Here are 10 crystals that contain copper, each with its maximum zone-centre phonon frequency without LO shift and longitudinal speed of sound as calculated by EAM. The calculations were run in LAMMPS.

| crystal | max. phonon at Γ, no LO shift (cm⁻¹) | longitudinal speed of sound (km/s) |
|---|---|---|
| Co10NiCu (P3m1) | 317.9 | 5.50 |
| CoNi2Cu (Cmmm) | 315.1 | 5.49 |
| Al3Cu (Cu3Au type) | 295.6 | 6.38 |
| TiCu6W (Pmm2) | 287.4 | 3.95 |
| NiCu9Pt2 (Cmmm) | 284.2 | 4.37 |
| Fe5Cu3 (R-3m) | 273.9 | 4.55 |
| CoCu2Ag (P2/m) | 254.7 | 4.28 |
| Cu3Pd (Cu3Au type) | 251.6 | 4.12 |
| Co2CuAg3 (P2/m) | 229.3 | 4.16 |
| CuAg3 (Cu3Au type) | 187.2 | 4.06 |

The highest longitudinal speed of sound belongs to Al3Cu (6.38 km/s), while TiCu6W has the lowest (3.95 km/s). The longitudinal speed of sound and the maximum zone-centre phonon frequency without LO shift are broadly linked, in that crystals with a higher longitudinal speed of sound mostly show a higher maximum zone-centre phonon frequency without LO shift. One exception is CoCu2Ag. Its longitudinal speed of sound of 4.28 km/s is higher than the 3.95 km/s of TiCu6W, but its maximum zone-centre phonon frequency without LO shift, at 254.7 cm⁻¹, is lower than that of TiCu6W, at 287.4 cm⁻¹.